Point defects in crystals that contain antimony: defect formation energy and maximum shift of a host atom

Each row is one of 13 point defects in crystals that contain antimony, and the columns give its defect formation energy and maximum shift of a host atom as calculated with PBE using VASP.

\begin{tabular}{lrrrr}
\hline
crystal & crystal structure & defect & defect formation energy (eV) & max. shift of a host atom (Å) \\
\hline
B4SbP3 & P-43m & P-on-B antisite, cell of 32 atoms & 2.74 & 0.309 \\
AlGaSbP & R3m & Ga-on-P antisite, cell of 28 atoms & 1.60 & 0.109 \\
Al5GaSb6 & P3m1 & Sb interstitial, cell of 37 atoms & 2.90 & 1.495 \\
Ag3SbS3 & R3c & S vacancy, cell of 27 atoms & 1.52 & 0.906 \\
YPdSb & half-Heusler & Pd interstitial, cell of 25 atoms & 0.39 & 0.067 \\
GaInSb2 & P-4m2 & Sb-on-In antisite, cell of 32 atoms & 1.34 & 0.124 \\
GaIn2SbAs2 & P3m1 & Sb vacancy, cell of 23 atoms & 1.36 & 0.502 \\
In5SbAsP3 & R3m & As-on-P antisite (site 2 of 3), cell of 30 atoms & -0.05 & 0.066 \\
Sb2Te3 & – & Te-on-Sb antisite, sheet, cell of 35 atoms & 0.78 & 0.043 \\
In4Sb2AsP & P-42m & P-on-Sb antisite, cell of 32 atoms & -0.20 & 0.203 \\
RuSb2 & Pnnm & H interstitial, cell of 25 atoms & 0.47 & 0.112 \\
Cu3SbS4 & I-42m & Cu-on-S antisite, cell of 32 atoms & 1.61 & 0.406 \\
GeSb2Te3Se & – & Ge vacancy, sheet, cell of 27 atoms & 1.36 & 0.264 \\
\hline
\end{tabular}

Where the defect formation energy is higher, the maximum shift of a host atom is usually larger too. One pair that goes against it is the Te-on-Sb antisite in Sb2Te3 (defect formation energy 0.78 eV, maximum shift of a host atom 0.043 Å) and the P-on-Sb antisite in In4Sb2AsP (defect formation energy -0.20 eV, maximum shift of a host atom 0.203 Å). The Te-on-Sb antisite in Sb2Te3 has the higher defect formation energy, yet its maximum shift of a host atom is smaller. The largest maximum shift of a host atom in the table belongs to the Sb interstitial in Al5GaSb6 (1.495 Å), the smallest to the Te-on-Sb antisite in Sb2Te3 (0.043 Å).